### Calculated mean nearest-neighbour distance and density of crystals of space group Cm

For 14 crystals of space group Cm we calculated the mean nearest-neighbour distance and density with MACE-MPA-0+D3(BJ), using MACE. The results are collected in the table below. Unlike the other columns, the mean atomic mass is obtained from the formula rather than from the calculations.

| crystal | mean atomic mass (u) | mean nearest-neighbour distance (Å) | density (g/cm³) |
|---|---|---|---|
| GePbAs2 | 107 | 2.6038 | 7.0 |
| Mg4TeSe3 | 58 | 2.5892 | 3.5 |
| HfSeS | 97 | 2.5683 | 7.1 |
| Mg2BrCl3 | 39 | 2.5308 | 2.8 |
| W2SeS3 | 90 | 2.4256 | 8.2 |
| W4SeS7 | 87 | 2.4168 | 7.9 |
| Zn5CdO6 | 45 | 1.9996 | 5.8 |
| ZrHf2GeO8 | 54 | 1.9850 | 6.7 |
| YAlGaN3 | 38 | 1.9645 | 4.9 |
| TaNb3N4O4 | 48 | 1.9558 | 5.8 |
| Ti4SN4O | 30 | 1.9138 | 2.9 |
| ScTaNbAlO8 | 39 | 1.9128 | 5.0 |
| GdAlGa2O6 | 42 | 1.8826 | 5.7 |
| NbVO5 | 32 | 1.7976 | 3.9 |

A higher mean atomic mass is, on the whole, accompanied by a larger mean nearest-neighbour distance. ZrHf2GeO8 and Mg2BrCl3 depart from this pattern: with 54 u against 39 u, ZrHf2GeO8 has the higher mean atomic mass, yet its mean nearest-neighbour distance of 1.9850 Å is smaller than the 2.5308 Å found for Mg2BrCl3. Another departure from the tendency concerns GdAlGa2O6 and YAlGaN3, with mean atomic mass values of 42 u and 38 u and mean nearest-neighbour distance values of 1.8826 Å and 1.9645 Å, respectively, so that the higher mean atomic mass is here accompanied by the smaller mean nearest-neighbour distance. Of the crystals considered, GePbAs2 has the largest mean nearest-neighbour distance, at 2.6038 Å, whereas NbVO5, at 1.7976 Å, has the smallest.